Point defects in crystals that contain selenium: maximum shift of a host atom and outward shift of the neighbours

We report maximum shift of a host atom and outward shift of the neighbours of 12 point defects in crystals that contain selenium, all computed with PET-OMAD-S using UPET.

```
crystal      crystal structure                                                                        defect  max. shift of a host atom (Å)  mean outward shift of neighbours (Å)
Zn6Te5Se                  P31m                                    Te vacancy (site 1 of 2), cell of 35 atoms                           0.79                                  -0.4
MgSe3N                       –                                           Mg vacancy, sheet, cell of 29 atoms                           0.24                                  -0.1
Pb6SeS5                   P2/m                                     S vacancy (site 3 of 3), cell of 23 atoms                           0.12                                  -0.1
BiSbTeSe2                    –                   Se vacancy (next to 1 Bi and 2 Sb), sheet, cell of 19 atoms                           0.16                                   0.0
ScBiTe2Se                    –            Se-on-Te antisite (next to 2 Bi and 1 Sc), sheet, cell of 20 atoms                           0.09                                   0.0
Sn4TeSe2S5                  Cm                              Se-on-S antisite (site 3 of 4), cell of 24 atoms                           0.02                                   0.0
Sn2PbTe2Se                P3m1                            Pb-on-Sn antisite (next to 6 Te), cell of 24 atoms                           0.05                                   0.0
ZnCdSeS                   Pmm2  Se-on-S antisite, +0.75% biaxial strain in the (100) plane, cell of 32 atoms                           0.10                                   0.1
Cd2TeSe                   P3m1                                           Te-on-Se antisite, cell of 36 atoms                           0.16                                   0.1
NbSe2                        –                                           Se vacancy, sheet, cell of 35 atoms                           0.43                                   0.2
GaSb3Te4Se2                  –                             Te vacancy (site 1 of 4), sheet, cell of 19 atoms                           0.33                                   0.2
Pt2TeSe3                     –            Te-on-Pt antisite (next to 3 Se and 3 Te), sheet, cell of 24 atoms                           0.36                                   0.2
```

Extremes of maximum shift of a host atom: the Te vacancy in Zn6Te5Se at 0.79 Å and the Se-on-S antisite in Sn4TeSe2S5 at 0.02 Å. Across the table, the maximum shift of a host atom gives little indication of the outward shift of the neighbours. Crystals that contain sulfur (3 in total) average 0.08 Å in maximum shift of a host atom, the others 0.29 Å.